The minimum direct gap and mean nearest-neighbour distance of 11 films that contain phosphorus follow, all computed in VASP with r2SCAN.

```
crystal           crystal structure    film  minimum direct gap (eV)  mean nearest-neighbour distance (Å)
Al2GaAsP2(11-20)               P3m1   5.9 Å                      0.8                                 2.35
Al2AsP(11-20)                   R3m   7.9 Å                      1.9                                 2.36
AlP(11-20)                 wurtzite  15.4 Å                      2.2                                 2.34
In5As4P(11-20)                  R3m   6.4 Å                      1.1                                 2.60
In3AsP2(11-20)                 P3m1   6.3 Å                      1.1                                 2.55
OsP2(010)                      Pnnm  17.7 Å                      0.8                                 2.26
Cd2PCl(11-20)                  P3m1   8.6 Å                      1.2                                 2.50
AlIn2As2P(010)                 Imm2  12.5 Å                      1.5                                 2.49
BP(110)                 zinc blende   6.4 Å                      1.8                                 1.91
Ga5P4N(100)                    Imm2   5.6 Å                      1.1                                 2.17
Ga5As2P3(100)                    C2  17.5 Å                      1.4                                 2.40
```

The largest mean nearest-neighbour distance belongs to In5As4P(11-20) (2.60 Å), the smallest to BP(110) (1.91 Å). Sorted by mean nearest-neighbour distance, the crystals show no clear pattern in minimum direct gap. Compare Al2GaAsP2(11-20) and AlP(11-20). Their mean nearest-neighbour distances nearly match at 2.35 Å and 2.34 Å, while their minimum direct gaps stand clearly apart at 0.8 eV and 2.2 eV.